# Calculated volume per atom and density for crystals of four elements

The table lists volume per atom and density for 6 crystals of four elements, calculated with PBEsol0 in the unnamed plane-wave code. The mean atomic mass column comes from the formula alone.

| crystal | structure | volume per atom (Å³) | density (g/cm³) | mean atomic mass (u) |
|---|---|---|---|---|
| Ga2In2Sb3As | Pmm2 | 29.21 | 5.75 | 101.2 |
| In2CuSbSe2 | I-4m2 | 27.01 | 5.87 | 95.5 |
| In2CuAsSe2 | I-4m2 | 25.09 | 5.80 | 87.7 |
| Ga2In2AsP3 | Pmm2 | 22.91 | 4.86 | 67.1 |
| ZnCu2GeSe4 | I-42m | 21.26 | 5.67 | 72.6 |
| HfZn2SnO6 | R3 | 11.20 | 7.77 | 52.4 |

The volume per atom does not follow the density in any clear way here. For each crystal, density equals mean atomic mass over volume per atom. Mass in u over volume in Å³, times 1.6605, gives the density in g/cm³. Mean density: 5.47 g/cm³ for the 3 crystals that contain arsenic, 6.44 g/cm³ for the rest. With density values of 5.75 g/cm³ and 5.67 g/cm³, Ga2In2Sb3As and ZnCu2GeSe4 are close, yet their volume per atom differs clearly: 29.21 Å³ against 21.26 Å³.